The table below lists the minimum optical phonon frequency, elastic constant C12, elastic constant C13 and Young's modulus of 12 crystals of three elements, calculated with PBEsol in Quantum ESPRESSO.

```
crystal,structure,min. optical phonon at Γ (cm⁻¹),C12 (GPa),C13 (GPa),Young's modulus (GPa)
LiHF2,R-3m,156.38,21.4,30,53
SrAl2H2,P-3m1,149.03,29.0,22,93
Al2AsP,R-3m,137.79,63.7,71,126
TaNbNi2,P4/mmm,115.78,154.8,177,149
B2SbAs,R3m,110.85,50.4,39,237
CaZn2P2,P-3m1,89.32,43.3,37,120
CuInS2,R-3m,74.72,35.2,54,36
Pb3SeS2,P-3m1,45.57,30.0,45,81
Mg3Se2S,P3m1,45.47,39.6,35,43
Zn2HgS3,I-4m2,35.06,39.2,63,70
ZnCd3Te4,P3m1,23.96,34.2,29,40
Li3NbO8,I-42m,-55.05,32.8,24,74
```

The elastic constant C12 is highest for TaNbNi2, where it reaches 154.8 GPa, and lowest for LiHF2, where it comes to 21.4 GPa. On the whole, crystals with a higher elastic constant C12 also tend to have a higher elastic constant C13, although the trend is not without exceptions. Looking closely, B2SbAs and Zn2HgS3 do not fit the pattern. The elastic constant C12 is 50.4 GPa for B2SbAs and 39.2 GPa for Zn2HgS3, while the elastic constant C13 is 39 GPa for B2SbAs and 63 GPa for Zn2HgS3, so the elastic constant C13 of B2SbAs is lower. A negative phonon frequency in this table is the conventional way of writing an imaginary one, so its presence indicates that the structure, as given, is not stable.